**Iron-doped crystals: substitution energy and maximum atomic spin moment**

This table lists substitution energy and maximum atomic spin moment for 8 iron-doped crystals. All values were calculated with PBE+D3(BJ) in the unnamed code.

```
crystal,crystal structure,defect,substitution energy (eV),max. spin moment of an atom (μB)
VMoS4,P-6m2,"Fe-doped, cell of 24 atoms",1.0,0.0
W2SeS3,C2/m,"Fe-doped, cell of 24 atoms",2.4,1.8
W4SeS7,P3m1,"Fe-doped, cell of 48 atoms",2.7,1.8
WMoSe2S2,P-6m2,"Fe-doped, cell of 24 atoms",2.8,1.8
TaMo3S8,P-6m2,"Fe-doped, cell of 36 atoms",2.8,1.1
MoS2,P6_3/mmc,"Fe-doped, +0.75% biaxial strain in the (0001) plane, cell of 24 atoms",2.8,1.8
WMoSeS3,P3m1,"Fe-doped, cell of 24 atoms",2.8,1.8
W3MoS8,Imm2,"Fe-doped, cell of 48 atoms",3.0,1.2
```

The maximum atomic spin moments and the substitution energies in this table are not clearly related. The substitution energy ranges from 1.0 eV for Fe-doped VMoS4 to 3.0 eV for Fe-doped W3MoS8. All defects are neutral. Their energies refer to atoms exchanged with the pure elements.